# Calculated Poisson's ratio and transverse speed of sound of crystals of space group Cm

Calculations with MACE-MPA-0 in MACE have given us the Poisson's ratio and transverse speed of sound of 16 crystals of space group Cm, which are set out in the table below. The mean atomic mass in the table is not a result of the calculations but follows directly from the formula.

```json
[
  {"crystal": "Ta5NbAs2P4", "mean atomic mass (u)": 106, "Poisson's ratio": 0.25, "transverse speed of sound (km/s)": 3.38},
  {"crystal": "B3AsP2", "mean atomic mass (u)": 28, "Poisson's ratio": 0.25, "transverse speed of sound (km/s)": 5.06},
  {"crystal": "Zr2Hf4CN5", "mean atomic mass (u)": 82, "Poisson's ratio": 0.26, "transverse speed of sound (km/s)": 3.65},
  {"crystal": "B3AsPN", "mean atomic mass (u)": 25, "Poisson's ratio": 0.29, "transverse speed of sound (km/s)": 4.93},
  {"crystal": "ScGa2N3", "mean atomic mass (u)": 38, "Poisson's ratio": 0.30, "transverse speed of sound (km/s)": 3.49},
  {"crystal": "GaIn4Sb4As", "mean atomic mass (u)": 109, "Poisson's ratio": 0.31, "transverse speed of sound (km/s)": 1.88},
  {"crystal": "ScAlIn4N6", "mean atomic mass (u)": 51, "Poisson's ratio": 0.31, "transverse speed of sound (km/s)": 3.05},
  {"crystal": "CoNiCu", "mean atomic mass (u)": 60, "Poisson's ratio": 0.32, "transverse speed of sound (km/s)": 2.79},
  {"crystal": "Al3In2As4P", "mean atomic mass (u)": 64, "Poisson's ratio": 0.32, "transverse speed of sound (km/s)": 2.62},
  {"crystal": "Zn2Al3InO8", "mean atomic mass (u)": 32, "Poisson's ratio": 0.32, "transverse speed of sound (km/s)": 3.77},
  {"crystal": "Al4CoPd4", "mean atomic mass (u)": 66, "Poisson's ratio": 0.34, "transverse speed of sound (km/s)": 2.54},
  {"crystal": "In12BiSb4AsP6", "mean atomic mass (u)": 97, "Poisson's ratio": 0.34, "transverse speed of sound (km/s)": 1.83},
  {"crystal": "YGaN2", "mean atomic mass (u)": 47, "Poisson's ratio": 0.35, "transverse speed of sound (km/s)": 2.60},
  {"crystal": "MgZn4CdO6", "mean atomic mass (u)": 41, "Poisson's ratio": 0.37, "transverse speed of sound (km/s)": 2.55},
  {"crystal": "Ta3Nb2C5", "mean atomic mass (u)": 79, "Poisson's ratio": 0.37, "transverse speed of sound (km/s)": 2.79},
  {"crystal": "CoNiPdRuSi8", "mean atomic mass (u)": 46, "Poisson's ratio": 0.42, "transverse speed of sound (km/s)": 2.34}
]
```

The mean Poisson's ratio of the 3 crystals that contain cobalt is 0.36. The crystals that remain have a mean Poisson's ratio of 0.31. On the whole, crystals with a higher Poisson's ratio tend to have a lower transverse speed of sound, although the trend is not without exceptions. This tendency does not hold everywhere. Ta3Nb2C5 has a higher Poisson's ratio than GaIn4Sb4As (0.37 against 0.31), yet its transverse speed of sound of 2.79 km/s is higher than the 1.88 km/s of GaIn4Sb4As.